Sheets that contain antimony compared by electron affinity, ionisation energy and band gap

We calculated the electron affinity, ionisation energy and band gap of 11 sheets that contain antimony with PBE+D3, using GPAW, and collect the values below. Before these calculations, all structures were relaxed with a different method, PBE+D3(BJ).

| crystal | form | electron affinity (eV) | ionisation energy (eV) | band gap (eV) |
|---|---|---|---|---|
| BiSbI6 | 2 layers | 3.9 | 6.14 | 2.21 |
| Bi3SbTe6 | single layer | 4.0 | 5.04 | 0.99 |
| BiSbTeSe2 | single layer | 4.4 | 5.40 | 0.96 |
| Sb2Se3 | single layer | 4.1 | 4.97 | 0.85 |
| Bi2Sb2Te5Se | single layer | 4.1 | 4.95 | 0.81 |
| BiSb3Te5Se | single layer | 4.3 | 4.96 | 0.67 |
| Sb2Te3 | parallel, Te over Sb | 3.9 | 4.45 | 0.51 |
| Sb2S3 | 3 layers | 5.0 | 5.38 | 0.42 |
| BiSb3Te6 | 2 layers | 4.3 | 4.73 | 0.42 |
| BiSbTe3 | 3 layers | 4.1 | 4.51 | 0.39 |
| Sb4Te3Se3 | single layer | 4.4 | 4.78 | 0.38 |

At the top of the band gap range stands BiSbI6 with 2.21 eV. At the bottom stands Sb4Te3Se3 with 0.38 eV. The band gap and the ionisation energy tend to move together. Where the band gap is larger, the ionisation energy is mostly higher too. Bi2Sb2Te5Se and Sb2S3 go against this tendency. Bi2Sb2Te5Se has the larger band gap (0.81 eV against 0.42 eV), yet its ionisation energy, 4.95 eV, is lower than that of Sb2S3, 5.38 eV. Crystals that contain tellurium (8 in the table) reach a mean band gap of 0.64 eV, compared with 1.16 eV for the rest.